Calculations with PBE in SIESTA provided the maximum atomic spin moment and maximum gap near the Fermi level of 12 point defects in crystals that contain zinc, which are listed in the table below.

| crystal | crystal structure | defect | max. spin moment of an atom (μB) | max. gap near the Fermi level (eV) |
|---|---|---|---|---|
| MnZn4Se5 | R3m | 6.67% Br | 4.30 | 0.23 |
| MgZn3O4 | R3m | Zn vacancy (site 3 of 3), cell of 31 atoms | 0.42 | 1.25 |
| Sc2ZnGeO6 | R3 | Zn-on-Sc antisite (site 1 of 2), cell of 40 atoms | 0.12 | 3.10 |
| MnZn5Se6 | Pmm2 | P-doped, cell of 24 atoms | 4.33 | 0.31 |
| MgZnSi2O6 | R3 | 25% Ga | 0.14 | 3.86 |
| ZnSiO3 | R32 | Zn vacancy, cell of 39 atoms | 0.24 | 3.10 |
| ZnAlGaO4 | R3m | 6.25% N | 0.71 | 1.29 |
| ZnH2O2 | – | H vacancy, sheet, cell of 34 atoms | 0.75 | 2.55 |
| MgZnSeS | Pmm2 | Sb-doped, cell of 32 atoms | 0.50 | 1.06 |
| MgZn2O3 | P6_3mc | N-doped, cell of 36 atoms | 0.60 | 1.28 |
| MgZnO2 | R3m | Mg vacancy (site 2 of 2), cell of 31 atoms | 0.44 | 1.58 |
| MnZnS2 | P3m1 | 12.5% Cu | 4.58 | 0.26 |

A crystal with a larger maximum gap near the Fermi level usually has a smaller maximum atomic spin moment, with some exceptions. One counterexample is the H vacancy in ZnH2O2, whose maximum gap near the Fermi level of 2.55 eV is larger than that of the Zn vacancy in MgZn3O4 (1.25 eV). Its maximum atomic spin moment of 0.75 μB is nevertheless larger than the 0.42 μB found for the Zn vacancy in MgZn3O4. The 3 crystals that contain manganese have a mean maximum atomic spin moment of 4.40 μB, while the others average 0.44 μB.